Table lists 8 crystals of four elements with formation energy, estimated Vickers hardness and transverse speed of sound, calculated with PET-OMat-S+D3(BJ) in UPET 0.3.1.

| crystal | structure | formation energy (eV/atom) | estimated Vickers hardness (GPa) | transverse speed of sound (km/s) |
|---|---|---|---|---|
| In4SbAs2P | P-42m | -0.1132 | 3.7 | 2.14 |
| Ga4InAsP4 | I-4 | -0.3345 | 6.4 | 3.05 |
| Ga5Sb2AsP2 | P1 | -0.2274 | 5.8 | 2.76 |
| Al2BAsP2 | I-4m2 | -0.2283 | 7.9 | 4.09 |
| Ga3SbAsP | Imm2 | -0.2150 | 5.4 | 2.66 |
| AlGaInP3 | Cm | -0.3695 | 6.2 | 3.25 |
| Al5Ga3Sb3As5 | Cm | -0.2241 | 5.2 | 2.77 |
| AlGa4As3P2 | R3m | -0.3518 | 6.4 | 3.06 |

Crystals with a higher transverse speed of sound mostly have a higher estimated Vickers hardness as well. AlGaInP3 and Ga4InAsP4 go against the trend. Transverse speed of sound: 3.25 km/s and 3.05 km/s. Estimated Vickers hardness: 6.2 GPa and 6.4 GPa, so the estimated Vickers hardness of AlGaInP3 is lower. The 4 crystals that contain antimony average 2.58 km/s in transverse speed of sound. The others average 3.36 km/s.